Calculated gap between filled and empty levels and defect formation energy for oxygen interstitials

The table below lists the gap between filled and empty levels and defect formation energy of 14 oxygen interstitials, all calculated with PBE+D3(BJ) in GPAW 26.7.0.

```
crystal       crystal structure                            defect  gap between filled and empty levels (eV)  defect formation energy (eV)
Bi2Sb2Te3Se3                R3m  O interstitial, cell of 31 atoms                                      0.28                         -0.64
W2Se3S                     P3m1  O interstitial, cell of 25 atoms                                      0.69                          0.11
ZrSnSeS3                   P3m1  O interstitial, cell of 25 atoms                                      0.59                         -1.79
SiSe2                      Ibam  O interstitial, cell of 37 atoms                                      1.58                         -1.31
WMoSeS3                    P3m1  O interstitial, cell of 25 atoms                                      0.58                          1.63
TiSnSeS3                   P3m1  O interstitial, cell of 25 atoms                                      0.25                         -1.16
GeS2                   P4_2/nmc  O interstitial, cell of 25 atoms                                      0.96                         -0.30
Mo2TeS3                    P3m1  O interstitial, cell of 25 atoms                                      0.15                          0.96
ZrHfS4                    P-3m1  O interstitial, cell of 37 atoms                                      0.52                         -0.81
SnSeS                      P3m1  O interstitial, cell of 25 atoms                                      0.40                         -0.65
ZrSnSe2S2                    Pm  O interstitial, cell of 25 atoms                                      0.32                         -2.00
W2SeS3                     P3m1  O interstitial, cell of 25 atoms                                      0.64                          0.76
W2MoS6                       Cm  O interstitial, cell of 28 atoms                                      0.80                          1.95
Mo2SeS3                    P3m1  O interstitial, cell of 25 atoms                                      0.35                          1.53
```

In this table the defect formation energy and the gap between filled and empty levels show no clear relation to each other. All defects here are neutral, and the energies are given for atoms exchanged with the pure elements.